## Mean nearest-neighbour distance and minimum direct gap for a set of sheets that contain iodine

Calculated mean nearest-neighbour distance and minimum direct gap are given for 7 sheets that contain iodine, using rev-vdW-DF2 as implemented in VASP 6.6.1.

\begin{tabular}{lrrr}
\hline
crystal & form & mean nearest-neighbour distance (Å) & minimum direct gap (eV) \\
\hline
TiAsI & single layer & 2.6337 & 0.8 \\
Ag2IBr & turned 180°, I over a hollow & 2.7842 & 1.2 \\
InI & 2 layers & 3.2368 & 1.8 \\
LuTlPI & parallel, Tl over I & 2.8611 & 2.0 \\
GeIBr & turned 180°, I over Ge & 2.8987 & 2.2 \\
TlI & 2 layers & 3.3087 & 2.3 \\
PbIBr & 2 layers & 3.1240 & 2.5 \\
\hline
\end{tabular}

Where the mean nearest-neighbour distance is larger, the minimum direct gap is usually larger too. This does not hold for InI and GeIBr: InI has the larger mean nearest-neighbour distance (3.2368 Å against 2.8987 Å), but its minimum direct gap is smaller (1.8 eV against 2.2 eV). The largest minimum direct gap in the table belongs to PbIBr (2.5 eV), the smallest to TiAsI (0.8 eV).